For 7 films with (11-20) faces, the density of states near the Fermi level and net spin moment per atom given here were computed with r2SCAN, using VASP 6.6.1. Atomic positions and cells were taken from a prior relaxation with PBE.

\begin{tabular}{lrrrr}
\hline
crystal & crystal structure & film & DOS within 0.2 eV of the Fermi level (states/eV per atom) & net moment per atom (μB) \\
\hline
CoNiPd(11-20) & P3m1 & 5.3 Å & 0.89 & 1.0 \\
FeNi(11-20) & R-3m & 6.3 Å & 0.78 & 1.9 \\
FeCo(11-20) & WC type & 6.2 Å & 0.68 & 2.4 \\
FePd(11-20) & R-3m & 5.4 Å & 0.67 & 1.7 \\
TiIn(11-20) & WC type & 9.3 Å & 0.65 & 0.6 \\
CoCu(11-20) & R-3m & 7.5 Å & 0.62 & 0.9 \\
CdNiSe2(11-20) & R3m & 4.1 Å & 0.45 & 0.3 \\
\hline
\end{tabular}

- The highest density of states near the Fermi level in the set belongs to CoNiPd(11-20) (0.89 states/eV per atom), and the lowest belongs to CdNiSe2(11-20) (0.45 states/eV per atom).
- There is a broad tendency for the density of states near the Fermi level to follow the net spin moment per atom, so that a larger net spin moment per atom mostly comes with a higher density of states near the Fermi level.
- Not every pair follows it, however. For FeCo(11-20) the net spin moment per atom is 2.4 μB and for CoNiPd(11-20) it is 1.0 μB, so FeCo(11-20) has the larger net spin moment per atom, but its density of states near the Fermi level of 0.68 states/eV per atom is lower than the 0.89 states/eV per atom found for CoNiPd(11-20).